Crystals of space group Cmcm, calculated bulk modulus, shear modulus and minimum optical phonon frequency

Each row gives bulk modulus, shear modulus and minimum optical phonon frequency for one of 9 crystals of space group Cmcm. The numbers were calculated with SevenNet-l3i5, using SevenNet 0.13.0.

| crystal | bulk modulus (GPa) | shear modulus (GPa) | min. optical phonon at Γ (cm⁻¹) |
|---|---|---|---|
| Fe2WB3 | 249.0 | 86.57 | 94 |
| MgHf2O5 | 149.1 | 63.49 | 63 |
| ZnGe2O5 | 166.1 | 60.69 | 93 |
| FeCo3Ge | 217.3 | 50.27 | 62 |
| LaRe2SiC | 200.8 | 48.89 | 78 |
| LuRe2SiC | 211.8 | 45.64 | 42 |
| ThFeSe3 | 107.4 | 34.10 | 44 |
| ThZnSe3 | 67.5 | 21.44 | -77 |
| InCuAu | 97.4 | 13.85 | 33 |

Fe2WB3 has the highest shear modulus here (86.57 GPa). InCuAu has the lowest (13.85 GPa). Crystals with a higher shear modulus mostly have a higher minimum optical phonon frequency as well. MgHf2O5 and ZnGe2O5 go against this tendency. MgHf2O5 has the higher shear modulus (63.49 GPa against 60.69 GPa), but its minimum optical phonon frequency is lower (63 cm⁻¹ against 93 cm⁻¹).

In this table, imaginary phonon frequencies are listed as negative numbers. Any such entry shows that the structure is unstable as given.